**Crystals that contain strontium: mean nearest-neighbour distance and formation energy**

This page collects calculated mean nearest-neighbour distance and formation energy for 13 crystals that contain strontium. The calculations used PET-OMat-S in UPET 0.3.1. The mean atomic mass is not a calculated result. It follows from the formula.

```
crystal,mean nearest-neighbour distance (Å),mean atomic mass (u),formation energy (eV/atom)
Sr2ZnP2 (Ibam),2.736,60.5,-0.9369
SrCuH3 (cubic perovskite),2.037,30.8,-0.3202
Sr2InSbS6 (Pmm2),2.573,60.4,-0.9040
SrAlGa (P-6m2),2.870,61.4,-0.3765
SrS3 (Aea2),2.319,46.0,-1.0293
CsSrBr3 (Pnma),3.185,92.0,-2.1686
Sr2TeS (R-3m),3.148,83.7,-1.9146
NaSrInHg (P4/nmm),3.379,106.5,-0.3143
Sr3Hg3As2P (P-6),3.042,116.2,-0.6474
SrPt2As2 (P4/nmm),2.718,125.5,-0.7649
SrCu2As2 (I4/mmm),2.648,72.9,-0.5123
SrGa2 (P6/mmm),2.839,75.7,-0.4961
SrMg2CdH8 (P-3m1),1.980,21.4,0.0442
```

Where the mean nearest-neighbour distance is larger, the mean atomic mass is usually higher too. An example against the trend: Sr2TeS has a mean nearest-neighbour distance of 3.148 Å, SrPt2As2 one of 2.718 Å. The mean atomic mass of Sr2TeS is 83.7 u, which is lower than 125.5 u for SrPt2As2. Of all entries, NaSrInHg has the largest mean nearest-neighbour distance, 3.379 Å. SrMg2CdH8 has the smallest one, 1.980 Å. Sr2ZnP2 has a mean nearest-neighbour distance of 2.736 Å and SrPt2As2 one of 2.718 Å. Their mean atomic mass values, 60.5 u and 125.5 u, lie well apart.